The table lists the density and volume per atom of 15 crystals of space group R3m that contain tin, as calculated with LDA in SIESTA. The column of mean atomic masses is taken from the formulas and does not stem from the calculations.

<table>
<tr><th>crystal</th><th>density (g/cm³)</th><th>volume per atom (Å³)</th><th>mean atomic mass (u)</th></tr>
<tr><td>Zr2AuIrSn2</td><td>10.58</td><td>21.17</td><td>135</td></tr>
<tr><td>LiAu2Sn2Pb</td><td>10.08</td><td>23.22</td><td>141</td></tr>
<tr><td>Sn3C2</td><td>6.62</td><td>19.07</td><td>76</td></tr>
<tr><td>VGeSnC</td><td>6.20</td><td>17.03</td><td>64</td></tr>
<tr><td>GeSn9</td><td>5.72</td><td>33.12</td><td>114</td></tr>
<tr><td>CdSnAsP</td><td>5.34</td><td>26.20</td><td>84</td></tr>
<tr><td>Si3Ge2Sn2C3</td><td>5.18</td><td>16.12</td><td>50</td></tr>
<tr><td>Si3GeSn2C4</td><td>5.09</td><td>14.42</td><td>44</td></tr>
<tr><td>CdSnSe2</td><td>5.08</td><td>31.77</td><td>97</td></tr>
<tr><td>MgSnSb2</td><td>4.75</td><td>33.80</td><td>97</td></tr>
<tr><td>SiSn</td><td>4.61</td><td>26.46</td><td>73</td></tr>
<tr><td>Si2GeSn</td><td>4.29</td><td>23.93</td><td>62</td></tr>
<tr><td>Si5Ge4Sn</td><td>4.12</td><td>22.15</td><td>55</td></tr>
<tr><td>MgSnAsP</td><td>3.97</td><td>26.00</td><td>62</td></tr>
<tr><td>Al4SnC2</td><td>3.95</td><td>15.05</td><td>36</td></tr>
</table>

Where the mean atomic mass is higher, the density is, as a rule, higher too. An exception is formed by CdSnSe2 and VGeSnC: the mean atomic mass of CdSnSe2 (97 u) is higher than that of VGeSnC (64 u), yet its density (5.08 g/cm³) is lower than that of VGeSnC (6.20 g/cm³). Although the atoms of CdSnSe2 are heavier on average than those of VGeSnC, the density of CdSnSe2 is lower. More room is taken up per atom in CdSnSe2, 31.77 Å³ compared with 17.03 Å³, and density is the mean atomic mass divided by the volume per atom. For SiSn relative to Si3Ge2Sn2C3, too, the tendency is not observed. With 73 u against 50 u, the mean atomic mass of SiSn is higher, whereas its density of 4.61 g/cm³ is lower than the value of 5.18 g/cm³ found for Si3Ge2Sn2C3. Heavier atoms are found in SiSn than in Si3Ge2Sn2C3, yet SiSn has the lower density. The reason lies in the volume per atom, which is 26.46 Å³ for SiSn and 16.12 Å³ for Si3Ge2Sn2C3. As density equals mean atomic mass over volume per atom, the larger volume of SiSn decides the comparison. The density ranges from 3.95 g/cm³ for Al4SnC2 to 10.58 g/cm³ for Zr2AuIrSn2. With LDA, volumes usually come out slightly smaller than measured, so that densities are slightly too high.